# Comparing distance to the site's neighbours, change in volume per atom and substitution energy across yttrium-doped crystals

Each row of the table is one of 10 yttrium-doped crystals. The columns hold distance to the site's neighbours, change in volume per atom and substitution energy, and these were computed in UPET 0.3.1 with PET-OMat-S.

```
crystal    crystal structure                     defect  mean distance to neighbours (Å)  change in volume (%)  substitution energy (eV)
Zr3HfO8                 Amm2  Y-doped, cell of 24 atoms                             2.29                 1.875                     1.989
HfIr3             Cu3Au type  Y-doped, cell of 32 atoms                             2.86                 0.836                     1.632
BaSrNb2O6              Fm-3m  Y-doped, cell of 40 atoms                             2.85                 0.201                     1.186
ScHf3               P6_3/mmc  Y-doped, cell of 24 atoms                             3.22                 1.134                     0.454
LaAuPb                P6_3mc  Y-doped, cell of 24 atoms                             3.52                -1.057                     0.306
La3Al11                 Immm  Y-doped, cell of 28 atoms                             3.34                -1.254                     0.252
ThWB4                   Cmmm  Y-doped, cell of 24 atoms                             2.89                -1.622                    -0.177
SrTiO3                I4/mcm  Y-doped, cell of 40 atoms                             2.70                -0.996                    -0.744
In2S3                   R-3c  Y-doped, cell of 30 atoms                             2.73                 1.010                    -3.659
Zn3CdO4                   Cm  Y-doped, cell of 32 atoms                             2.17                 2.554                    -4.177
```

Most crystals with a larger change in volume per atom have a smaller distance to the site's neighbours. This is a tendency, not a strict rule. Y-doped ScHf3 and Y-doped SrTiO3 go against this tendency. Y-doped ScHf3 has the larger change in volume per atom of the two (1.134 % and -0.996 %), but its distance to the site's neighbours of 3.22 Å is larger than that of Y-doped SrTiO3, which is 2.70 Å. Averaged over the 3 crystals that contain hafnium, the change in volume per atom is 1.282 %. Averaged over all other crystals, it is -0.166 %.

The defects have no charge. When atoms are added or removed, they are exchanged with the pure elements, and the energies are given on that basis.